This section collects density and volume per atom for 9 crystals that contain thorium. All values are my own r2SCAN+SOC results from the unnamed code.

```json
[
  {"crystal": "ThB6", "structure": "Pm-3m", "density (g/cm³)": 7.1, "volume per atom (Å³)": 9.90},
  {"crystal": "ThSi2", "structure": "I4_1/amd", "density (g/cm³)": 7.8, "volume per atom (Å³)": 20.49},
  {"crystal": "ThBrN", "structure": "P4/nmm", "density (g/cm³)": 8.0, "volume per atom (Å³)": 22.55},
  {"crystal": "ThSi", "structure": "Pnma", "density (g/cm³)": 8.9, "volume per atom (Å³)": 24.32},
  {"crystal": "ThYN2", "structure": "P4/mmm", "density (g/cm³)": 9.0, "volume per atom (Å³)": 16.09},
  {"crystal": "ThTc2Si2", "structure": "I4/mmm", "density (g/cm³)": 9.1, "volume per atom (Å³)": 17.75},
  {"crystal": "ThSn3", "structure": "Cu3Au type", "density (g/cm³)": 9.1, "volume per atom (Å³)": 26.71},
  {"crystal": "Th2Cu", "structure": "I4/mcm", "density (g/cm³)": 11.5, "volume per atom (Å³)": 25.46},
  {"crystal": "ThPb3", "structure": "Cu3Au type", "density (g/cm³)": 12.1, "volume per atom (Å³)": 29.21}
]
```

At the top end of density is ThPb3 with 12.1 g/cm³. At the bottom end is ThB6 with 7.1 g/cm³. On the whole, the volume per atom rises with the density, though not for every pair.

The tendency does not hold for ThTc2Si2 and ThSi. Although ThTc2Si2 has the higher density, 9.1 g/cm³ compared with 8.9 g/cm³, its volume per atom of 17.75 Å³ is smaller than the 24.32 Å³ of ThSi. I see the same kind of exception when comparing ThYN2 with ThSi2. The density of ThYN2 is higher, 9.0 g/cm³ against 7.8 g/cm³, yet the volume per atom of ThYN2 is smaller, 16.09 Å³ against 20.49 Å³ for ThSi2. The density follows from two numbers: the mean atomic mass and the volume per atom. Dividing the first (in u) by the second (in Å³) and multiplying by 1.6605 gives g/cm³. ThYN2 and ThSn3 have nearly the same density (9.0 g/cm³ and 9.1 g/cm³) but clearly different volume per atom (16.09 Å³ and 26.71 Å³).